## Work function and density of states near the Fermi level of films that contain palladium

We look at the work function and density of states near the Fermi level of 8 films that contain palladium. The numbers are calculated, not measured. The method is r2SCAN, and the program is the unnamed code. Structure relaxation was done separately, with PBEsol.

```
crystal             crystal structure                     film  work function (eV)  DOS within 0.2 eV of the Fermi level (states/eV per atom)
PdPt4(100)                       C2/m                    4.0 Å                 5.7                                                      1.742
PdSe2(110)                       Pa-3                    6.7 Å                 5.1                                                      0.573
Co3Pd2PtO6(100)                  C2/m                    4.9 Å                 4.9                                                      0.946
PdPtW(100)                       Imm2                    6.9 Å                 4.9                                                      0.665
Ni3Pd5Pt2Ge10(100)                  –   9 Å, Pt at the surface                 4.8                                                      0.408
Pd3PtTe4(10-10)                 P-3m1                    7.2 Å                 4.8                                                      0.445
GaPd2Sb(100)                   Pmn2_1                    5.6 Å                 4.6                                                      0.541
MnPdGe(10-10)                       –  10 Å, Pd at the surface                 4.5                                                      0.320
```

Crystals with a higher density of states near the Fermi level mostly have a larger work function as well. This is a tendency, not a strict rule. Co3Pd2PtO6(100) and PdSe2(110) do not fit the tendency. Co3Pd2PtO6(100) has a higher density of states near the Fermi level (0.946 states/eV per atom, against 0.573 states/eV per atom for PdSe2(110)). Its work function is smaller all the same (4.9 eV, against 5.1 eV). The density of states near the Fermi level is highest for PdPt4(100) (1.742 states/eV per atom). It is lowest for MnPdGe(10-10) (0.320 states/eV per atom).